The table below contains 8 crystals of two elements, together with their refractive index, mean nearest-neighbour distance, effective electron mass and maximum zone-centre phonon frequency without LO shift as calculated in the unnamed plane-wave code with r2SCAN.

```
crystal           long-wavelength refractive index  mean nearest-neighbour distance (Å)  electron mass (mₑ)  max. phonon at Γ, no LO shift (cm⁻¹)
AcCl3 (P6_3/m)                               1.789                                 3.04               0.893                                 240.8
CaS (rock salt)                              2.142                                 2.85               0.422                                 228.5
LiCl (rock salt)                             1.682                                 2.56               0.471                                 193.1
CdS (wurtzite)                               2.324                                 2.54               0.158                                 295.3
La2O3 (Ia-3)                                 1.998                                 2.42               0.681                                 512.3
ZnS (R3m)                                    2.326                                 2.33               0.196                                 341.1
GeO2 (Pbcn)                                  2.026                                 1.87               0.245                                 820.7
BN (zinc blende)                             2.111                                 1.56               0.376                                1043.2
```

The maximum zone-centre phonon frequency without LO shift broadly runs against the mean nearest-neighbour distance: where the mean nearest-neighbour distance is larger, the maximum zone-centre phonon frequency without LO shift is mostly lower. The tendency does not hold for every pair. For AcCl3, the mean nearest-neighbour distance is larger than for LiCl (3.04 Å and 2.56 Å), but the maximum zone-centre phonon frequency without LO shift is higher (240.8 cm⁻¹ and 193.1 cm⁻¹).